## Crystals that contain aluminium: band gaps

For 8 crystals that contain aluminium, the band gaps listed here were obtained from calculations with HSE06@PBE, carried out in GPAW. These calculations start from structures that had been relaxed with PBEsol. The column of mean atomic mass is derived from the chemical formulae rather than from the calculations.

| crystal | band gap (eV) | mean atomic mass (u) |
|---|---|---|
| Al4GaSb5 (Cm) | 1.5 | 78.6 |
| Y2AlN3 (R3) | 3.6 | 41.1 |
| Al5InSb6 (Pmm2) | 1.6 | 81.7 |
| AlN (rock salt) | 6.0 | 20.5 |
| GaAl3As4 (Cm) | 2.1 | 56.3 |
| Ba2Al2HgO6 (R-3m) | 2.5 | 56.8 |
| AlIn2Sb3 (Cm) | 0.9 | 103.7 |
| Al2GaB2N5 (Cm) | 4.3 | 21.5 |

Of the crystals in the table, AlN has the largest band gap, at 6.0 eV, and AlIn2Sb3 the smallest, at 0.9 eV. In general, a larger band gap is accompanied by a lower mean atomic mass, though the relation is not strict. Compare Al5InSb6 and Al4GaSb5: the band gap is larger for Al5InSb6 (1.6 eV against 1.5 eV), whereas the mean atomic mass of Al5InSb6 is higher (81.7 u against 78.6 u). This does not follow the tendency.